The band gap, ionisation energy and electron affinity of 9 films with (11-20) faces that contain sulfur are collected here. Each value is the result of a calculation with r2SCAN in VASP. The crystal structures were relaxed beforehand with PBE.

```
crystal             crystal structure                    film  band gap (eV)  ionisation energy (eV)  electron affinity (eV)
Pb3Se2S(11-20)                  P-3m1                   8.7 Å            1.5                     4.9                   3.402
Pb2SeS(11-20)                    R-3m                   8.6 Å            1.5                     4.9                   3.325
Cd2HgSeS2(11-20)                 P3m1                   6.4 Å            1.6                     5.9                   4.286
ScTlS2(11-20)                P6_3/mmc                   9.5 Å            1.8                     4.4                   2.680
Pb3TeSeS(11-20)                  P3m1                   4.4 Å            1.8                     5.0                   3.221
CdS(11-20)                          –   8 Å, S at the surface            2.3                     6.4                   4.128
Zn2SeS(11-20)                     R3m                   7.9 Å            2.6                     6.2                   3.597
Mg2Zn8Te5S5(11-20)                  –  8 Å, Te at the surface            2.8                     5.9                   3.099
Be3Se2S(11-20)                      –  11 Å, S at the surface            3.6                     6.3                   2.695
```

Crystals with a higher ionisation energy tend to have a larger band gap as well. Not every crystal fits. CdS(11-20) has the higher ionisation energy (6.4 eV, against 5.9 eV for Mg2Zn8Te5S5(11-20)) but the smaller band gap (2.3 eV, against 2.8 eV). Taken as a group, the 3 crystals that contain lead have a mean band gap of 1.6 eV. The remaining crystals have a mean of 2.5 eV.